Point defects in crystals that contain oxygen: maximum gap near the Fermi level, substitution energy and distance to the site's neighbours

This table lists the maximum gap near the Fermi level, substitution energy and distance to the site's neighbours of 12 point defects in crystals that contain oxygen. We calculate all values with PBE in the unnamed code.

```
crystal	crystal structure	defect	max. gap near the Fermi level (eV)	substitution energy (eV)	mean distance to neighbours (Å)
MnAlO3	P-1	N-doped, cell of 30 atoms	0.66	3.711	1.9069
TiO2	Pbca	Zr-doped, cell of 48 atoms	2.45	-0.832	2.0870
AlInO3	R3c	Si-doped, cell of 40 atoms	2.09	2.409	1.8488
Cu2O	Pn-3m	Pd-doped, cell of 48 atoms	0.21	0.463	2.0555
ZrHfGe2O8	I-4	Al-doped, cell of 24 atoms	3.88	-1.342	1.8136
MgAl2O4	Imma	Si-doped, cell of 28 atoms	3.88	4.217	1.8617
Ca4P2O	I4/mmm	N-doped, cell of 35 atoms	1.24	4.889	2.2661
SiGeO4	Cmmm	N-doped, cell of 24 atoms	1.86	4.342	1.8736
ScTaO4	C2/c	Zr-doped, cell of 24 atoms	3.67	1.422	2.2399
MnAl2O4	spinel	Fe-doped, cell of 56 atoms	1.38	1.252	1.9954
ZrHfTi2O8	Pmm2	Nb-doped, cell of 24 atoms	2.27	1.322	2.0153
MnO2	P4_2nm	N-doped, cell of 36 atoms	0.42	3.440	1.8579
```

Al-doped ZrHfGe2O8 shows the lowest substitution energy (-1.342 eV), while N-doped Ca4P2O shows the highest (4.889 eV). Across these crystals, the substitution energy and the maximum gap near the Fermi level do not relate in any obvious pattern.

Each defect energy describes a neutral defect whose atoms come from or go to the pure elements.